For 20 point defects in crystals that contain carbon, the density of states near the Fermi level and distance to the site's neighbours were calculated in VASP at the LDA level and are listed in the table.

```
crystal,crystal structure,defect,DOS within 0.4 eV of the Fermi level (states/eV per atom),mean distance to neighbours (Å)
HfC,rock salt,"Sc-doped, cell of 32 atoms",0.15,2.306
Si7Ge6C,Cm,14.3% Ga,0.16,2.417
Hf4C3N,Pm-3m,"Se-doped, cell of 32 atoms",0.20,2.472
Si3Ge2C,I-4m2,25% Sb,0.21,2.513
HfTiC2,R-3m,"Ag-doped, cell of 28 atoms",0.22,2.257
HfTaC2,R-3m,7.14% Cl,0.25,2.486
NbSi2C3,P3m1,5.56% B,0.29,2.063
TaSiC2,P3m1,"Al-doped, cell of 36 atoms",0.31,2.030
Nb6C5,C2/m,6.67% B,0.31,2.229
WMoC2,P-3m1,25% In,0.31,2.306
TiTaNbC3,I4mm,"Zr-doped, cell of 30 atoms",0.32,2.245
ZrHfCN,P3m1,"Se-doped, cell of 36 atoms",0.32,2.482
TiNbCN,P3m1,"Mo-doped, cell of 36 atoms",0.35,2.132
HfMoCN,P3m1,25% Sn,0.40,2.333
HfAl2W3C2,P3m1,"Hg-doped, cell of 32 atoms",0.43,2.937
Ti2AlC,P6_3/mmc,12.5% Zn,0.44,2.927
TaNbMo2C2,P3m1,25% N,0.48,2.084
TaMoC2,P-6m2,"Nb-doped, cell of 36 atoms",0.48,2.252
VC,rock salt,"P-doped, cell of 32 atoms",0.49,2.248
NbCrAlC,P6_3mc,"Cl-doped, cell of 32 atoms",0.61,2.319
```

The distance to the site's neighbours and the density of states near the Fermi level show no clear relation in this table. Of all entries, Hg-doped HfAl2W3C2 reaches the largest distance to the site's neighbours with 2.937 Å, while Al-doped TaSiC2 stays at 2.030 Å, the smallest value listed.